**Crystals of four elements: calculated density and mean nearest-neighbour distance**

Using UPET 0.3.1 at the PET-OMat-S level, we have calculated the density and mean nearest-neighbour distance of 12 crystals of four elements. The results are collected in the table below. The mean atomic mass is not a calculated quantity but follows directly from the chemical formula.

```
crystal	mean atomic mass (u)	density (g/cm³)	mean nearest-neighbour distance (Å)
CaFeSi2O6 (C2/c)	25	3.5	1.7499
MgAlGaO4 (R3m)	26	4.1	1.9473
MgZrAl2O6 (R32)	27	4.6	1.9238
LuScMn4O8 (C2/m)	41	5.3	2.0127
Ca2TiReO6 (Fm-3m)	41	5.6	2.1183
SrYCoO4 (I4mm)	43	5.9	2.0440
CaLaNi2S6 (Fm-3m)	49	4.3	2.4559
Li2MgGe2Sn (R3m)	50	3.9	2.6728
AlGa3AsP3 (Cm)	50	3.9	2.3930
TiAl2Co2W (Imm2)	67	8.4	2.5044
LaMnSbO (P4/nmm)	83	6.0	2.6441
TiTa4VC4 (C2/m)	87	11.8	2.1562
```

Li2MgGe2Sn shows the largest mean nearest-neighbour distance of the set (2.6728 Å). At the other end lies CaFeSi2O6, with 1.7499 Å. In broad terms, the mean atomic mass tends to be higher where the mean nearest-neighbour distance is larger. Comparing Li2MgGe2Sn with TiTa4VC4 illustrates a departure from the trend. With a mean nearest-neighbour distance of 2.6728 Å against 2.1562 Å, Li2MgGe2Sn might be expected to follow the pattern, yet its mean atomic mass of 50 u is lower than the 87 u found for TiTa4VC4. Despite an almost identical mean nearest-neighbour distance, at 2.6728 Å for Li2MgGe2Sn and 2.6441 Å for LaMnSbO, the two crystals differ markedly in mean atomic mass: 50 u against 83 u. Whether all of these crystals can actually be prepared is not addressed by calculations of this type, and several exist only in theory.